A comparison of density of states near the Fermi level and work function among films that contain aluminium

The table below lists the density of states near the Fermi level and work function of 10 films that contain aluminium, all calculated with PBE in CP2K 2026.2. The crystal structures were not relaxed with the method used for the properties but, in a preceding step, with PBEsol.

| crystal | crystal structure | film | DOS within 0.2 eV of the Fermi level (states/eV per atom) | work function (eV) |
|---|---|---|---|---|
| La2Al2GaAs(010) | Imm2 | 8.7 Å | 0.6 | 3.137 |
| Al4CuAu(100) | I422 | 6.1 Å | 0.5 | 4.537 |
| Al2NiRu(110) | P4/mmm | 12.6 Å | 0.5 | 4.922 |
| TiNbAl2Ru4(10-10) | R-3m | 3.7 Å | 1.0 | 4.232 |
| Zr2HfAl3Ni3(010) | Amm2 | 11.8 Å | 0.6 | 3.670 |
| AlIn2P3(10-10) | P-3m1 | 13.0 Å | 0.3 | 4.647 |
| Al6Ni5Ru5Si4(110) | – | 10 Å, Si at the surface | 0.3 | 5.019 |
| Al2CuSiN4(11-20) | P-6m2 | 7.9 Å | 0.2 | 5.150 |
| Ti2AlSi3(010) | Amm2 | 3.6 Å | 0.9 | 4.496 |
| Al6NiPt3(11-20) | P3m1 | 4.2 Å | 0.6 | 4.663 |

Of the crystals listed, TiNbAl2Ru4(10-10) has the highest density of states near the Fermi level (1.0 states/eV per atom), while the lowest density of states near the Fermi level belongs to Al2CuSiN4(11-20) (0.2 states/eV per atom). In these crystals, a larger work function generally goes along with a lower density of states near the Fermi level. Comparing Al2NiRu(110) with AlIn2P3(10-10) shows a departure from the tendency: Al2NiRu(110) has the larger work function (4.922 eV versus 4.647 eV) but the higher density of states near the Fermi level (0.5 states/eV per atom versus 0.3 states/eV per atom). Another such case concerns TiNbAl2Ru4(10-10) and La2Al2GaAs(010). Of the two, TiNbAl2Ru4(10-10) has the larger work function, 4.232 eV as opposed to 3.137 eV. Even so, its density of states near the Fermi level is higher, with 1.0 states/eV per atom for TiNbAl2Ru4(10-10) and 0.6 states/eV per atom for La2Al2GaAs(010). Comparing Al4CuAu(100) with Ti2AlSi3(010) is instructive here: their work function differs only slightly, 4.537 eV against 4.496 eV, while their density of states near the Fermi level is clearly different, 0.5 states/eV per atom against 0.9 states/eV per atom.